The table below lists work function and net spin moment per atom for 8 films that contain ruthenium. All values were calculated with r2SCAN in VASP 6.6.1. Geometry relaxation was done with a different method, PBEsol, before these calculations.

| crystal | crystal structure | film | work function (eV) | net moment per atom (μB) |
|---|---|---|---|---|
| Co5Ru(100) | C2/m | 12.2 Å | 5.11 | 1.63 |
| Fe5Co3Ru2(110) | – | 10 Å, Ru at the surface | 5.06 | 2.21 |
| Co3IrRu(110) | I4mm | 3.7 Å | 4.86 | 1.30 |
| Al2CoRu(110) | P4/mmm | 6.2 Å | 4.83 | 0.19 |
| Al4CoPtRu2(110) | P4/mmm | 4.2 Å | 4.80 | 0.18 |
| AlCoNiRu(110) | F-43m | 4.1 Å | 4.64 | 0.79 |
| FeRu2(0001) | – | 13 Å, Fe at the surface | 4.56 | 0.96 |
| Mn2RuSi(110) | F-43m | 4.0 Å | 4.36 | 2.00 |

There is no clear trend between the net spin moment per atom and the work function here. Co5Ru(100) has the largest work function in the table, at 5.11 eV. Mn2RuSi(110) has the smallest, at 4.36 eV.